**Results on volume per atom and density for elemental crystals**

The table below lists the volume per atom and density of 19 elemental crystals, as calculated with revPBE in VASP.

```
crystal        volume per atom (Å³)  density (g/cm³)
Li (hcp)                      20.93             0.55
Mg (Pm-3m)                    28.21             1.43
Ca (hcp)                      44.19             1.51
B (hcp)                        7.95             2.26
Si (P6/mmm)                   15.14             3.08
Si (P-1)                      14.77             3.16
As (diamond)                  29.29             4.25
La (hcp)                      39.40             5.85
Ga (Cmcm)                     19.73             5.87
V (hcp)                       14.13             5.99
In (Pm-3m)                    30.60             6.23
Se (fcc)                      20.83             6.29
Cd (Pm-3m)                    28.42             6.57
Mo (diamond)                  23.44             6.80
Zn (bcc)                      15.95             6.81
Cu (I4_1/amd)                 13.62             7.75
Cu (P6/mmm)                   12.57             8.39
Bi (P6_3/mmc)                 32.33            10.73
Pt (hcp)                      15.94            20.32
```

The values of volume per atom and density do not appear to be related in any systematic way here. Throughout, the density is computed from the mean atomic mass and the volume per atom: the former, in u, is divided by the latter, in Å³, and the quotient is multiplied by 1.6605 to yield g/cm³. The values of volume per atom are bounded by those of Ca and B, at 44.19 Å³ and 7.95 Å³ respectively.